### Density of states near the Fermi level, outward shift of the neighbours and maximum shift of a host atom of point defects in crystals that contain hafnium

Listed below are 14 point defects in crystals that contain hafnium, each with its density of states near the Fermi level, outward shift of the neighbours and maximum shift of a host atom, all calculated with r2SCAN as implemented in the unnamed plane-wave code.

| crystal | crystal structure | defect | DOS within 0.4 eV of the Fermi level (states/eV per atom) | mean outward shift of neighbours (Å) | max. shift of a host atom (Å) |
|---|---|---|---|---|---|
| Hf3W3C5 | Cm | W-on-Hf antisite (site 2 of 2), cell of 33 atoms | 0.347 | −0.031 | 0.08 |
| Hf2AlN | P6_3/mmc | N-on-Al antisite, cell of 32 atoms | 0.352 | −0.028 | 0.22 |
| HfNbAl6 | C2/m | Nb-on-Hf antisite, cell of 48 atoms | 0.233 | −0.021 | 0.03 |
| Zr2HfTiN4 | P2/m | Ti-on-Hf antisite, cell of 32 atoms | 0.374 | −0.019 | 0.05 |
| Hf2TiNb3N6 | P3m1 | N vacancy (site 5 of 6), cell of 47 atoms | 0.311 | 0.011 | 0.08 |
| HfTi2WO8 | Pmm2 | Hf-on-Ti antisite (site 2 of 2), cell of 24 atoms | 0.128 | 0.025 | 0.35 |
| ZrHfTi4N6 | C2/m | Hf-on-Ti antisite (site 1 of 2), cell of 24 atoms | 0.366 | 0.034 | 0.05 |
| Hf3N2 | R-3m | N vacancy, cell of 34 atoms | 0.345 | 0.039 | 0.04 |
| Hf8C5 | R-3m | C vacancy (site 3 of 3), cell of 25 atoms | 0.439 | 0.057 | 0.06 |
| ZrHf2Ti2N5 | C2/m | N vacancy (next to 3 Hf, 2 Ti and 1 Zr), cell of 29 atoms | 0.405 | 0.061 | 0.13 |
| HfB2 | P6/mmm | B vacancy, cell of 53 atoms | 0.121 | 0.074 | 0.07 |
| Zr2HfTi3N6 | Cm | N vacancy (next to 1 Hf, 3 Ti and 2 Zr), cell of 35 atoms | 0.392 | 0.075 | 0.16 |
| Hf8C3N5 | C2/m | Hf vacancy (site 2 of 4), cell of 31 atoms | 0.250 | 0.125 | 0.16 |
| Hf2CN | P-3m1 | Hf vacancy, cell of 35 atoms | 0.255 | 0.127 | 0.15 |

The density of states near the Fermi level is highest for the C vacancy in Hf8C5, at 0.439 states/eV per atom, and lowest for the B vacancy in HfB2, at 0.121 states/eV per atom. The table offers no clear connection between the maximum shift of a host atom of a crystal and its density of states near the Fermi level.